## Computed densities of states near the Fermi level of crystals of space group P-3m1

We calculate the densities of states near the Fermi level of 13 crystals of space group P-3m1 with r2SCAN, using VASP 6.6.1, and collect the results in the table below. We first relax all structures with PBE and then run the calculations on them. The mean atomic mass does not come from the calculations. It follows from the formula.

```
crystal   mean atomic mass (u)  DOS within 0.2 eV of the Fermi level (states/eV per atom)
GePb2                    162.3                                                        0.2
Hf4W2BN                  138.3                                                        1.0
AuPdSn2                  135.2                                                        0.3
HfW2N3                    98.0                                                        0.4
Ni2Ru3                    84.1                                                        1.1
Co2NiRu3                  80.0                                                        1.1
Zr2TiSe6                  78.2                                                        0.4
LaAl2Ge2                  67.6                                                        0.3
Nb2WC3                    67.6                                                        0.4
Nb2VCN2                   46.1                                                        0.6
TiNb2N3                   45.9                                                        0.4
TiAl                      37.4                                                        0.7
Li5Al4                    15.8                                                        0.1
```

In this table the mean atomic mass and the density of states near the Fermi level show no clear relation.